For this exercise I calculated the effective hole masses of 7 crystals that contain scandium with PBE, running VASP, and collected the results in the table below. The crystal structures come from an earlier relaxation with r2SCAN. The mean atomic mass column is taken from the formula, not from the calculations.

| crystal | structure | mean atomic mass (u) | hole mass (mₑ) |
|---|---|---|---|
| Sc2GeTe2Se2 | I-4m2 | 82.24 | 0.262 |
| YScInN3 | I4mm | 48.45 | 0.379 |
| LuScSi2O7 | C2 | 35.28 | 2.858 |
| LuScTi2O7 | C2/c | 38.88 | 1.391 |
| LuScTi2O7 | C2/m | 38.88 | 1.358 |
| Lu2Sc2Ga2InN7 | Imm2 | 56.58 | 0.422 |
| Y2Sc2Ga2InN7 | Imm2 | 44.29 | 0.441 |

Of all entries, LuScSi2O7 has the largest effective hole mass, at 2.858 mₑ, and Sc2GeTe2Se2 the smallest, at 0.262 mₑ. A higher mean atomic mass tends to come with a smaller effective hole mass here, although the pattern is not strict. Not every pair fits. The effective hole mass of Lu2Sc2Ga2InN7 is larger than that of YScInN3 (0.422 mₑ against 0.379 mₑ), although the mean atomic mass of Lu2Sc2Ga2InN7 is higher (56.58 u against 48.45 u). Averaged over the 3 crystals that contain oxygen, the effective hole mass is 1.869 mₑ, against 0.376 mₑ for the rest.